Mean nearest-neighbour distance, band gap and ionisation energy for a set of films with (110) faces that contain fluorine

The table lists mean nearest-neighbour distance, band gap and ionisation energy for 12 films with (110) faces that contain fluorine. All values were calculated with PBE in VASP.

| crystal | crystal structure | film | mean nearest-neighbour distance (Å) | band gap (eV) | ionisation energy (eV) |
|---|---|---|---|---|---|
| Cs2PtBr4F2(110) | – | 8 Å, F at the surface | 2.52 | 1.7 | 5.86 |
| LaTaN2F2(110) | Cmc2_1 | 3.7 Å | 2.04 | 2.6 | 5.51 |
| Cs2GaAgF6(110) | Fm-3m | 12.7 Å | 2.22 | 2.7 | 6.40 |
| LiAgF2(110) | I-42d | 3.7 Å | 1.93 | 2.9 | 6.39 |
| LaOF(110) | half-Heusler | 6.1 Å | 2.42 | 3.3 | 4.46 |
| RbNaTiF6(110) | F-43m | 12.0 Å | 2.05 | 4.2 | 8.33 |
| SrCa2Br2F4(110) | – | 10 Å, Br at the surface | 2.52 | 4.3 | 7.56 |
| Na2BrF(110) | P4/mmm | 14.0 Å | 2.56 | 4.4 | 6.43 |
| SrCa2Cl2F4(110) | – | 10 Å, Cl at the surface | 2.49 | 5.5 | 8.52 |
| BaSrCl2F2(110) | Imma | 4.3 Å | 2.62 | 5.5 | 7.47 |
| LiF(110) | rock salt | 12.9 Å | 1.97 | 6.1 | 7.20 |
| SrCa2F6(110) | – | 10 Å, F at the surface | 2.40 | 6.4 | 7.86 |

The largest band gap in the table belongs to SrCa2F6(110), at 6.4 eV, and the smallest to Cs2PtBr4F2(110), at 1.7 eV. On the whole, band gap follows ionisation energy: where the ionisation energy is higher, the band gap tends to be larger. RbNaTiF6(110) and LiF(110) go against this: RbNaTiF6(110) has the higher ionisation energy of the two (8.33 eV against 7.20 eV), yet its band gap is smaller, 4.2 eV against 6.1 eV. A mean band gap of 5.4 eV holds for the 4 crystals that contain strontium, against 3.5 eV for the rest.